### Computed density of states near the Fermi level and work function for sheets that contain tungsten

Calculations with LDA in GPAW were carried out for 10 sheets that contain tungsten. The resulting density of states near the Fermi level and work function are summarized in the table. The calculations were carried out on structures that had already been relaxed with r2SCAN+D3(BJ).

| crystal | form | DOS within 0.2 eV of the Fermi level (states/eV per atom) | work function (eV) |
|---|---|---|---|
| WMoTe4 | single layer | 0.176 | 4.75 |
| NbW3Se4S4 | single layer | 0.367 | 5.75 |
| NbWS4 | 2 layers | 0.462 | 6.21 |
| ReW2S6 | 2 layers | 0.539 | 4.22 |
| ReWS4 | 2 layers | 0.479 | 4.51 |
| TaWMo2S8 | 2 layers | 0.286 | 6.08 |
| VWS4 | single layer | 0.499 | 6.12 |
| NbW3S8 | 2 layers | 0.301 | 6.14 |
| W2N3 | 3 layers | 0.422 | 7.36 |
| Nb2W2MoS10 | 2 layers | 0.360 | 6.20 |

For the crystals considered here, work function and density of states near the Fermi level vary largely independently of each other. Averaged over the 3 crystals that contain molybdenum, the density of states near the Fermi level is 0.274 states/eV per atom. For the other crystals, the average is 0.438 states/eV per atom.